### Calculated lattice parameter a and density for crystals of the Cu3Au type

What follows is a table of lattice parameter a and density for 16 crystals of the Cu3Au type, computed with HSE06 in VASP. Only the mean atomic mass is not a calculated value here. It is taken from the formula of each crystal.

| crystal | mean atomic mass (u) | a (Å) | density (g/cm³) |
|---|---|---|---|
| AlPt3 | 153.1 | 3.88 | 17.4 |
| YPb3 | 177.6 | 4.85 | 10.3 |
| Zn3Sn | 78.7 | 4.18 | 7.2 |
| HfPd3 | 124.4 | 3.97 | 13.2 |
| AlPd3 | 86.6 | 3.88 | 9.9 |
| Ag3Hg | 131.1 | 4.21 | 11.7 |
| BaPb3 | 189.7 | 5.10 | 9.5 |
| CdAg3 | 109.0 | 4.19 | 9.8 |
| CaPb3 | 165.4 | 4.92 | 9.2 |
| Au3Rh | 173.5 | 4.04 | 17.4 |
| FePd3 | 93.8 | 3.87 | 10.7 |
| Ni3Sn | 73.7 | 3.68 | 9.8 |
| TiAl3 | 32.2 | 3.95 | 3.5 |
| SrPb3 | 177.3 | 5.00 | 9.4 |
| ZnAg3 | 97.2 | 4.08 | 9.5 |
| InAg3 | 109.6 | 4.21 | 9.8 |

Of the crystals in the table, BaPb3 has the largest lattice parameter a (5.10 Å) and Ni3Sn the smallest lattice parameter a (3.68 Å). The lattice parameter a and the mean atomic mass mostly move together in this table, with a larger lattice parameter a usually meaning a higher mean atomic mass. Compare Zn3Sn with AlPt3: the lattice parameter a is 4.18 Å for Zn3Sn and 3.88 Å for AlPt3, so Zn3Sn has the larger lattice parameter a. Even so, its mean atomic mass of 78.7 u is lower than the 153.1 u of AlPt3. Take CaPb3 4.92 Å, SrPb3 5.00 Å, BaPb3 5.10 Å. Only one element is replaced each time, by the next one down the same group, and the lattice parameter a goes up at each step. Among the 4 crystals that contain lead, the lattice parameter a averages 4.97 Å, while the other crystals average 4.01 Å. The lattice parameter a is almost identical for Au3Rh and ZnAg3, at 4.04 Å and 4.08 Å. Their mean atomic mass is not: 173.5 u for Au3Rh and 97.2 u for ZnAg3.